Outward shift of the neighbours and gap between filled and empty levels of point defects in crystals that contain zinc

Listed below are 15 point defects in crystals that contain zinc, each with its outward shift of the neighbours and gap between filled and empty levels, all calculated with PBEsol as implemented in Quantum ESPRESSO 7.5.

```
crystal      crystal structure                                                                               defect  mean outward shift of neighbours (Å)  gap between filled and empty levels (eV)
ZnO                  rock salt                                                          O vacancy, cell of 31 atoms                                -0.071                                       1.3
Zn2SeS                    P3m1                                  Zn vacancy (next to 1 S and 3 Se), cell of 35 atoms                                -0.173                                       0.0
ZnCd3Te4                  Amm2                                                  Cd-on-Zn antisite, cell of 32 atoms                                 0.142                                       0.7
ZnGa6SiN8                P-42m                                  N vacancy (next to 3 Ga and 1 Si), cell of 31 atoms                                -0.050                                       0.0
Zn2TeS                    P3m1                                           Te vacancy (site 3 of 3), cell of 35 atoms                                -0.398                                       0.3
ZnSiAs2             I2_12_12_1                  Zn vacancy, −1% biaxial strain in the (100) plane, cell of 31 atoms                                -0.260                                       0.0
Mg3Zn5Te8                 Pmm2                                           Zn vacancy (site 1 of 3), cell of 31 atoms                                -0.196                                       0.0
ZnBe3O4                  I-42m  Be vacancy (site 2 of 2), +0.5% biaxial strain in the (001) plane, cell of 39 atoms                                 0.289                                       0.0
Zn2CdHg3Te6               P3m1                                           Zn vacancy (site 2 of 2), cell of 35 atoms                                -0.110                                       0.0
MgZnSi2O6                   R3                                                  Zn-on-Mg antisite, cell of 40 atoms                                 0.014                                       4.5
ZnCd3S4                     Cm                                    Zn-on-Cd antisite (site 1 of 3), cell of 32 atoms                                -0.150                                       1.2
MgZn5O6                     R3                                            O vacancy (site 4 of 4), cell of 23 atoms                                -0.141                                       1.5
Zn5CdO6                     R3                                            O vacancy (site 2 of 4), cell of 23 atoms                                -0.193                                       0.9
MgZn2O3                     R3                                            O vacancy (site 1 of 4), cell of 23 atoms                                -0.211                                       1.6
Zn2BeS3                   P3m1                                           Zn vacancy (site 1 of 2), cell of 23 atoms                                -0.120                                       0.0
```

The outward shift of the neighbours is largest for the Be vacancy in ZnBe3O4, at 0.289 Å, and smallest for the Te vacancy in Zn2TeS, at -0.398 Å. Within this set of crystals, the gap between filled and empty levels does not appear to depend on the outward shift of the neighbours in any systematic way.